Here are 6 crystals that contain silicon with their elastic constant C33 and formation energy. The values come from MACE-MPA-0 calculations run in MACE.

```
crystal      structure  C33 (GPa)  formation energy (eV/atom)
Zr2HfSiO8          I-4        303                      -3.395
NbCo6Si3Ge3       P6mm        415                      -0.338
TiNbSiC         P4/mmm        340                      -0.153
NiIr2SiGe2        P3m1         82                      -0.148
Zr2HfSi3C6        P31m        236                       0.008
Si5Ge2PbC4          R3        186                       0.318
```

Of all the crystals here, Zr2HfSiO8 has the lowest formation energy, -3.395 eV/atom, and Si5Ge2PbC4 the highest, 0.318 eV/atom. On the whole, elastic constant C33 goes down as formation energy goes up: where the formation energy is higher, the elastic constant C33 tends to be lower. NbCo6Si3Ge3 and Zr2HfSiO8 go against this. NbCo6Si3Ge3 has the higher formation energy of the two (-0.338 eV/atom against -3.395 eV/atom), yet its elastic constant C33 is higher: 415 GPa against 303 GPa. Splitting the table: 3 crystals contain carbon, and their mean formation energy is 0.058 eV/atom, against -1.294 eV/atom for the remaining ones.